Crystals that contain indium: band gap and effective electron mass

The table below lists the band gap and effective electron mass of 17 crystals that contain indium, all calculated with PBEsol in VASP 6.6.1. Expect the PBEsol band gaps to be on the small side compared with measured values.

```
crystal          structure  band gap (eV)  electron mass (mₑ)
AlGa3InAs5              C2            0.4               0.031
Al3Ga2In2Sb7         I-4m2            0.4               0.032
Al2In2SbAs3           Fmm2            0.4               0.047
InCd2AgS4           Pmn2_1            0.7               0.097
NbInPt        half-Heusler            0.5               0.123
YIn2N3               P-3m1            0.9               0.131
ZnIn4CdO8            F-43m            1.1               0.164
Zn2GaInO5         P6_3/mmc            1.2               0.187
Y2Sc4GaInN8           Fmm2            0.6               0.263
Sc2Al2InN5          I4/mmm            0.7               0.271
Y3In2N5               R-3m            0.8               0.307
AlIn5Ag6O12          P-31m            0.5               0.320
In2B3N5               Imm2            1.2               0.382
Y3Al4InO12              R3            3.6               0.429
ScAl5In2N8            P2/m            2.1               0.499
CsInS3              P2_1/c            2.0               0.587
Sc2GaInB2N6             C2            1.6               0.940
```

The largest effective electron mass in the table belongs to Sc2GaInB2N6 (0.940 mₑ). The smallest effective electron mass belongs to AlGa3InAs5 (0.031 mₑ). A larger band gap mostly comes with a larger effective electron mass in this table, though not in every case. Exceptions exist. For YIn2N3, the band gap is 0.9 eV and the effective electron mass 0.131 mₑ, for AlIn5Ag6O12 they are 0.5 eV and 0.320 mₑ, so the band gap of YIn2N3 is larger while its effective electron mass is smaller. A mean effective electron mass of 0.493 mₑ applies to the 4 crystals that contain scandium, against 0.218 mₑ for all other entries.